**Mean nearest-neighbour distance, elastic constant C12 and Young's modulus of crystals of three elements**

Below are 14 crystals of three elements. The mean nearest-neighbour distance, elastic constant C12 and Young's modulus in the table come from PBEsol calculations run in the unnamed plane-wave code. Unlike the other columns, the mean atomic mass comes from the formula, not from the calculations.

```
crystal	structure	mean nearest-neighbour distance (Å)	C12 (GPa)	Young's modulus (GPa)	mean atomic mass (u)
TiNbAl6	P4/mmm	2.70	96.76	240.93	37.8
TiPdSi	P-62m	2.50	119.77	228.16	60.8
Ta2CoRu	P4/mmm	2.66	186.61	145.62	130.5
Ti2RuSi2	P4/mbm	2.44	151.99	269.90	50.6
SnPb6Te7	R-3m	3.20	19.39	69.26	161.1
Al5FeCu4	P4/mmm	2.52	120.65	155.52	44.5
AlGa2Sb3	I-4m2	2.65	20.52	76.81	88.6
CaPt6B2	P6/mmm	2.23	145.46	121.63	136.9
Sc3AgN	Pm-3m	2.37	95.14	113.01	51.3
MnZnGe	P4/nmm	2.49	92.78	139.08	64.3
Sc4AlN5	R-3m	2.19	119.69	384.11	27.7
NbPtRh2	P4/mmm	2.73	204.58	389.95	123.5
ZrW3C4	R-3m	2.18	203.07	477.54	86.3
LiYGe	P6_3mc	2.69	27.42	133.84	56.2
```

The extremes of the elastic constant C12 are NbPtRh2 at 204.58 GPa and SnPb6Te7 at 19.39 GPa. There is a tendency for the elastic constant C12 to be higher where the Young's modulus is higher. Compare Sc4AlN5 with Ta2CoRu: at 384.11 GPa against 145.62 GPa, the Young's modulus of Sc4AlN5 is higher, while its elastic constant C12 of 119.69 GPa is lower than the 186.61 GPa of Ta2CoRu.